### Calculated surface energy and band gap of films that contain mercury

The following table contains 14 films that contain mercury. For each, the surface energy and band gap were computed with PBEsol in Quantum ESPRESSO.

| crystal | crystal structure | film | surface energy (J/m²) | band gap (eV) |
|---|---|---|---|---|
| Mg3Zn2HgO6(100) | C2 | 4.9 Å | 1.15 | 1.444 |
| La2HgSi2Pb(010) | Imm2 | 6.8 Å | 0.84 | 0.000 |
| Ca3Hg2(100) | P4/mbm | 16.7 Å | 0.74 | 0.000 |
| CaHg(110) | CsCl type | 13.1 Å | 0.66 | 0.000 |
| ZnCd2Hg2S5(100) | Imm2 | 4.1 Å | 0.29 | 1.597 |
| Zn3Hg2SeS4(11-20) | R3m | 4.0 Å | 0.26 | 2.031 |
| Hg5TeSe4(100) | I-4m2 | 6.6 Å | 0.22 | 0.532 |
| CdHg4Te5(100) | I-4m2 | 6.9 Å | 0.22 | 0.776 |
| ZnHg4Te5(11-20) | R3m | 6.8 Å | 0.20 | 0.882 |
| HgSe(110) | zinc blende | 8.8 Å | 0.18 | 0.515 |
| MgHg4Te5(100) | I-4m2 | 4.6 Å | 0.18 | 1.318 |
| Hg2SeS(110) | Pmc2_1 | 7.4 Å | 0.17 | 0.571 |
| Hg3Te2Se(11-20) | P3m1 | 4.5 Å | 0.13 | 1.207 |
| Hg2TeSe(11-20) | R3m | 4.5 Å | 0.13 | 1.177 |

Among the crystals in the table, 6 contain tellurium. Their mean surface energy is 0.18 J/m², while that of the rest is 0.54 J/m². The surface energy and the band gap do not appear to be related in any systematic way here.